Computed band gap, ionisation energy and electron affinity for a set of films that contain oxygen

For 7 films that contain oxygen, the band gap, ionisation energy and electron affinity were calculated with HSE12 in VASP, and the table gathers the results. The atomic positions and cell shapes were taken from HSE06 relaxations done beforehand.

\begin{tabular}{lrrrrr}
\hline
crystal & crystal structure & film & band gap (eV) & ionisation energy (eV) & electron affinity (eV) \\
\hline
TaNO(110) & P2\_1/c & 3.5 Å & 3.19 & 6.6 & 3.393 \\
HfO2(110) & P2\_1/c & 10.8 Å & 5.70 & 7.1 & 1.445 \\
SnO2(101) & rutile & 10.7 Å & 2.74 & 8.7 & 5.905 \\
SrO2(100) & Cmcm & 7.7 Å & 4.33 & 5.4 & 1.082 \\
Mn2As2O7(110) & C2/m & 10.4 Å & 3.91 & 7.5 & 3.549 \\
GaHO2(010) & Pnma & 7.4 Å & 4.90 & 8.1 & 3.157 \\
Li3AlGa2O6(010) & Cm & 4.6 Å & 4.42 & 7.5 & 3.105 \\
\hline
\end{tabular}

Across the table, band gaps run from 2.74 eV for SnO2(101) to 5.70 eV for HfO2(110). As a rule, though not without exceptions, the band gap is smaller where the electron affinity is larger. One pair that goes against it is GaHO2(010) and SrO2(100). Although GaHO2(010) has the larger electron affinity, 3.157 eV compared with 1.082 eV, its band gap of 4.90 eV is larger than the 4.33 eV of SrO2(100).